Let's start with the table. It holds the band gap and surface energy of 17 films that contain sulfur, all computed with PBEsol in Quantum ESPRESSO 7.5.

```
crystal	crystal structure	film	band gap (eV)	surface energy (J/m²)
Nb2SnS(010)	Imm2	3.5 Å	0.0	1.559
CdS(110)	rock salt	5.7 Å	0.0	0.824
PdSeS(001)	P2_1/c	11.4 Å	0.0	0.708
Hf3S4(001)	C2/m	16.9 Å	0.0	0.547
Ti2CS(11-20)	P6_3/mmc	6.3 Å	0.0	2.549
OsS2(100)	Pnnm	18.0 Å	0.0	2.353
NiS(10-10)	NiAs type	5.9 Å	0.0	0.525
Pb5TeSe2S2(100)	I4mm	6.5 Å	0.4	0.466
HfSnS4(010)	Pc	12.6 Å	0.7	0.534
In2SeS(100)	Pmn2_1	8.1 Å	0.9	0.267
BaS(110)	rock salt	6.7 Å	1.2	0.786
Ca2ZrSnS6(010)	P2_1/c	7.0 Å	1.2	0.596
Al2S3(0001)	R-3c	10.9 Å	1.3	0.260
AgGaS2(110)	I-42d	12.0 Å	1.6	0.426
CuAgS(100)	Cmcm	3.9 Å	2.3	0.351
MgZnCd2S4(010)	Cm	6.0 Å	2.4	0.466
MgZn3S4(100)	Pmn2_1	9.6 Å	2.7	0.494
```

Of all the crystals here, Ti2CS(11-20) has the highest surface energy, at 2.549 J/m², and Al2S3(0001) has the lowest, at 0.260 J/m². In general, a larger band gap comes with a lower surface energy in this table, with some exceptions. One pair that breaks the pattern is BaS(110) and NiS(10-10). The band gap of BaS(110) is 1.2 eV and that of NiS(10-10) is 0.0 eV, yet the surface energy of BaS(110), 0.786 J/m², is higher than the 0.525 J/m² of NiS(10-10).